# Results for crystals that contain silicon: density and volume per atom

This table covers 17 crystals that contain silicon. For each of them it gives the density and volume per atom. The values come from PET-MAD-S 1.6 calculations run in UPET.

```
crystal	structure	density (g/cm³)	volume per atom (Å³)
Pt8Si5Ge3	Pm	12.7	15.640
SrAg2Si2	I4/mmm	5.9	20.233
VCoSi	Pnma	6.5	11.699
Si2GeN4	I-42d	4.4	10.062
VCoSi	Amm2	6.6	11.512
Pt6Si5	P2_1/m	12.8	15.408
Si6GeC	Cm	3.0	17.789
SiO2	Cc	2.2	14.953
CaSi2	Pnma	2.3	22.672
Th2Si	I4/mcm	10.3	26.381
SnSiO4	P2	3.9	15.064
Ti3WSi4	Pmm2	6.2	14.632
Si2GeC2	R3m	4.1	12.438
HfTaSi4	P2_1/m	8.5	15.323
NiPtSiGe	Pm	10.3	14.231
Si5Ge7	C2	4.2	21.629
Ti2SiSn	Pmn2_1	5.7	17.677
```

The largest volume per atom in the table belongs to Th2Si, with 26.381 Å³. The smallest belongs to Si2GeN4, with 10.062 Å³. No clear tendency links the volume per atom to the density here.

The density follows from two quantities. These are the mean atomic mass and the volume per atom. The first is divided by the second. A factor of 1.6605 converts u/Å³ to g/cm³. A similar volume per atom does not imply a similar density. Pt6Si5 has 15.408 Å³ and HfTaSi4 has 15.323 Å³. The densities are 12.8 g/cm³ and 8.5 g/cm³.